## Crystals that contain cadmium: elastic constant C11 and elastic constant C44 from calculations

The table below lists 8 crystals that contain cadmium with their elastic constant C11 and elastic constant C44. All of these values come from SevenNet-0+D3(BJ) calculations run in SevenNet 0.13.0.

| crystal | C11 (GPa) | C44 (GPa) |
|---|---|---|
| Mg4ZnCdO6 (P-3m1) | 255.90 | 64.7 |
| MgCdGeSnO6 (R3) | 279.99 | 45.4 |
| Be4CdSe5 (I-4m2) | 113.20 | 25.1 |
| MgZn2CdO4 (P3m1) | 158.74 | 22.6 |
| Mg2ZnCdS4 (P3m1) | 89.21 | 16.5 |
| Mg2Zn3Cd2Se7 (R3m) | 78.07 | 13.2 |
| InCdAsTe (R3m) | 56.41 | 10.0 |
| CdI2 (R-3m) | 37.27 | 4.8 |

If you scan the elastic constant C44 column, the top value belongs to Mg4ZnCdO6 with 64.7 GPa and the bottom value to CdI2 with 4.8 GPa. In general, a higher elastic constant C44 comes with a higher elastic constant C11 in this table, with some exceptions. Not every pair fits. For Mg4ZnCdO6 the elastic constant C44 is 64.7 GPa and for MgCdGeSnO6 it is 45.4 GPa, so Mg4ZnCdO6 is ahead there. Its elastic constant C11, however, is lower: 255.90 GPa for Mg4ZnCdO6, 279.99 GPa for MgCdGeSnO6. For the 3 crystals that contain oxygen, the elastic constant C44 averages 44.2 GPa, compared with 13.9 GPa for the remaining ones.